# Table of band gap, density, mean nearest-neighbour distance and effective electron mass for crystals that contain lutetium

Here you will find 9 crystals that contain lutetium, each with its band gap, density, mean nearest-neighbour distance and effective electron mass as calculated in VASP at the r2SCAN+rVV10 level.

```
crystal    structure  band gap (eV)  density (g/cm³)  mean nearest-neighbour distance (Å)  electron mass (mₑ)
LuMgNO        P4/mmm          1.272             8.04                                 2.23                 0.2
LiLuRhSb       F-43m          0.809             9.74                                 2.82                 0.3
LuHS          P4/nmm          0.662             8.08                                 2.43                 0.3
LuYGaN3         Imm2          1.533             8.31                                 2.24                 0.4
Lu2Ge2O5       P-3m1          0.732             7.61                                 2.26                 0.4
LaLuAl2O6      P-3m1          3.902             6.26                                 1.94                 0.4
Lu2MgO4       I4/mmm          3.873             9.14                                 2.00                 0.5
LaLuAl2O6     P4/mmm          3.715             7.52                                 2.00                 0.5
LaLuAl2O6       Imm2          4.918             7.42                                 1.97                 0.8
```

The mean nearest-neighbour distance mostly falls as the band gap rises. LiLuRhSb does not fit this tendency. Its band gap is larger than that of LuHS (0.809 eV against 0.662 eV), yet its mean nearest-neighbour distance is larger (2.82 Å against 2.43 Å).

LaLuAl2O6 (Imm2) has the largest band gap in the table, at 4.918 eV, and LuHS the smallest, at 0.662 eV. For the 3 crystals that contain lanthanum, the mean band gap is 4.178 eV, while the other crystals average 1.480 eV.